We calculated the defect formation energy, maximum shift of a host atom and maximum gap near the Fermi level of 7 point defects in crystals that contain silicon with PBEsol in VASP, and the results are listed below.

| crystal | crystal structure | defect | defect formation energy (eV) | max. shift of a host atom (Å) | max. gap near the Fermi level (eV) |
|---|---|---|---|---|---|
| ZnCdSiO4 | I2_12_12_1 | O vacancy (site 1 of 2), cell of 27 atoms | 4.4 | 0.6 | 2.095 |
| Si3Ge3N8 | C2 | Cu interstitial, cell of 29 atoms | 6.2 | 0.6 | 1.619 |
| Mg2SiSnN4 | I-4 | Mg interstitial, cell of 33 atoms | 5.0 | 0.5 | 1.451 |
| Si2GeSn3N8 | Pm | Sn vacancy (site 2 of 3), cell of 27 atoms | 8.1 | 0.3 | 0.436 |
| ZnCu2SiSe4 | I-4 | Zn-on-Si antisite, cell of 32 atoms | 0.3 | 0.1 | 0.651 |
| Si7SnC8 | Pm | Li interstitial, cell of 33 atoms | 2.1 | 0.1 | 1.263 |
| Si3GeO8 | Pmmm | O vacancy (site 2 of 4), cell of 35 atoms | 6.6 | 0.1 | 2.759 |

Of all the crystals in the table, the Sn vacancy in Si2GeSn3N8 has the highest defect formation energy at 8.1 eV, while the Zn-on-Si antisite in ZnCu2SiSe4 has the lowest defect formation energy at 0.3 eV. The maximum shift of a host atom does not follow the defect formation energy in any obvious way across this set of crystals. Taking the 3 crystals that contain germanium on their own, their defect formation energy averages 7.0 eV. For the remaining crystals the mean is 3.0 eV.